Values of band gaps for 6 crystals of space group Pna2_1 are given below. They were calculated with GPAW at the r2SCAN level. Structures were taken from an earlier relaxation with PBE. Unlike the other columns, the mean atomic mass follows directly from the formula.

```
crystal,mean atomic mass (u),band gap (eV)
WMoC,97.27,0.0
MgSiSb2,73.98,1.0
LiP5,26.97,1.5
ZnGeN2,41.51,2.1
ZnSiN2,30.37,3.7
MgSiN2,20.10,4.6
```

A higher mean atomic mass tends to go with a smaller band gap. This is a tendency, not a strict rule. An exception: ZnGeN2 has a higher mean atomic mass than LiP5 (41.51 u against 26.97 u), yet its band gap of 2.1 eV is larger than the 1.5 eV of LiP5. Of the crystals listed, 3 contain nitrogen. Their mean band gap is 3.5 eV, against 0.8 eV for the others.